We calculated the effective hole mass, basal-plane phonon-limited hole mobility at 300 K and effective electron mass of 9 crystals that contain carbon with r2SCAN, using VASP, and collected the results in the table. For the mobility, the bands were fitted to HSE06 in VASP, and the electron–phonon couplings come from a GGA in Quantum ESPRESSO. You can get the mean atomic mass from the formula alone, without any calculation of the crystal.

```
crystal	hole mass (mₑ)	mean atomic mass (u)	basal-plane phonon-limited hole mobility at 300 K (cm²/(V s))	electron mass (mₑ)
B2CS (I-42d)	0.326	16.42	851	0.35
B2SeC (I-42d)	0.332	28.15	889	0.34
B2TeC (I-42d)	0.372	40.31	618	0.26
Al2TeC (I-42d)	0.412	48.39	58	0.29
SrAl2C2 (P-3m1)	0.458	33.12	70	0.36
CaAl2C2 (P-3m1)	0.472	23.61	91	0.39
Al2CS (P-4m2)	0.489	24.51	113	0.27
InSiCN (P3m1)	0.540	42.23	57	0.23
Al4C3 (R-3m)	0.751	20.57	30	0.35
```

Crystals with a larger effective hole mass mostly have a lower basal-plane phonon-limited hole mobility at 300 K. Not every pair follows this. For Al2CS and Al2TeC the effective hole mass is 0.489 mₑ and 0.412 mₑ, and the basal-plane phonon-limited hole mobility at 300 K is 113 cm²/(V s) and 58 cm²/(V s), so Al2CS has the larger effective hole mass but the higher basal-plane phonon-limited hole mobility at 300 K. Take the 3 crystals that contain boron. Their mean basal-plane phonon-limited hole mobility at 300 K is 786 cm²/(V s), against 70 cm²/(V s) for the others. Among these crystals, Al4C3 has the lowest basal-plane phonon-limited hole mobility at 300 K (30 cm²/(V s)) and B2SeC the highest (889 cm²/(V s)).